The table below lists the change in volume per atom and distance to the site's neighbours of 17 point defects in crystals that contain indium, calculated with SevenNet-l3i5 in SevenNet 0.13.0.

```
crystal,crystal structure,defect,change in volume (%),mean distance to neighbours (Å)
GaIn2Sb3,Pm,25% Pb,2.9,2.987
Al3In,R-3m,"Ga-doped, −1.5% biaxial strain in the (111) plane, cell of 36 atoms",-1.3,2.898
GaIn5As6,Pm,"Pb-doped, cell of 24 atoms",1.4,2.772
In4SbAs3,P-43m,25% Cd,-0.8,2.711
In3Sb2As,Imm2,"10% S, −0.75% biaxial strain in the (100) plane",-0.9,2.697
CuInS2,I-42d,"Te-doped, cell of 32 atoms",2.3,2.672
AlIn3S6,R3,"Sn-doped, cell of 40 atoms",1.9,2.603
In6As5P,P3m1,"Ga-doped, cell of 48 atoms",-0.9,2.518
Al3InAs4,Cm,16.7% Zn,-0.3,2.510
Al2InSb2As,P3m1,"S-doped, cell of 24 atoms",-2.8,2.505
Al2GaInSbAs3,P1,16.7% Ge,-0.9,2.502
InP,zinc blende,"Au-doped, cell of 32 atoms",-1.2,2.451
Al3InO6,R3,"Zn-doped, cell of 40 atoms",2.1,2.138
In2CS,R3m,"Zn-doped, cell of 28 atoms",-1.5,2.060
Al2Ga2InN5,R3m,6.67% O,1.0,2.058
Ga2InN3,P6_3mc,16.7% C,1.3,2.028
VInC2,P3m1,25% N,-0.2,1.852
```

The change in volume per atom and the distance to the site's neighbours appeared unrelated for this set. The largest distance to the site's neighbours in the table belonged to GaIn2Sb3 with 25% Pb, at 2.987 Å, and the smallest to VInC2 with 25% N, at 1.852 Å.